This entry gives formation energies for 19 crystals that contain carbon. The values come from PBE calculations in VASP. The mean atomic mass is given for reference. It follows directly from the formula.

| crystal | structure | mean atomic mass (u) | formation energy (eV/atom) |
|---|---|---|---|
| Zr3TaC4 | P-6m2 | 62.8 | -0.62 |
| Ta2C | CdI2 type | 124.6 | -0.65 |
| ZnSnSeC | I2_12_12_1 | 68.8 | 0.26 |
| Si4GeC3 | Cm | 27.6 | 0.55 |
| CO2 | P4_12_12 | 14.7 | -0.84 |
| Ge2Sn5C5 | Cm | 66.6 | 0.82 |
| Si5C3 | C2/c | 22.1 | 0.14 |
| Hf2Ti3B2C3 | Cm | 55.8 | -0.66 |
| Co5SiC2 | I4/mcm | 43.3 | 0.17 |
| Fe4Ni2C | Fd-3m | 50.4 | 0.08 |
| Ge5C3 | Amm2 | 49.9 | 0.86 |
| Sm2Co3C6 | Cmmm | 50.0 | 0.17 |
| V3Co3W6C2 | Imm2 | 104.0 | -0.13 |
| CdPtC2 | P4/nmm | 82.9 | 0.88 |
| SmCr9Ga4C | I4/mcm | 60.6 | -0.02 |
| Ho2Cr3C6 | Cmmm | 50.7 | 0.23 |
| ScZn3C2 | P6/mmm | 44.2 | 0.69 |
| Dy4Fe3C5 | C2/m | 73.1 | -0.24 |
| Si4GeC5 | R3m | 24.5 | -0.13 |

Formation energy says little about mean atomic mass in this set. No clear pattern shows. The formation energy of CdPtC2 is 0.88 eV/atom, the highest here. The formation energy of CO2 is -0.84 eV/atom, the lowest here. Mean formation energy: 0.53 eV/atom for the 4 crystals that contain germanium, -0.04 eV/atom for the rest.